### Worked example: band gaps of crystals of space group P-6m2

Using PBE+D3 as implemented in VASP, the band gaps were calculated for 6 crystals of space group P-6m2. The results are shown below. The structures were not relaxed with the same method: that step was done earlier with PBE+D3(BJ). Unlike the other columns, the mean atomic mass comes straight from the formula and not from the calculations.

```
crystal  mean atomic mass (u)  band gap (eV)
GaAuSe2                106.16            0.0
GaSe                    74.35            0.8
In4Se3S                 91.03            0.4
GaInS2                  62.17            1.0
GaAuS2                  82.70            0.0
GaAuTe2                130.47            0.0
```

The 3 crystals that contain gold have a mean band gap of 0.0 eV. The others have a mean of 0.7 eV. Here the band gap and the mean atomic mass tend to move in opposite directions. Check In4Se3S and GaAuS2 for yourself. In4Se3S has the larger band gap (0.4 eV, against 0.0 eV for GaAuS2), yet its mean atomic mass (91.03 u) is higher than that of GaAuS2 (82.70 u).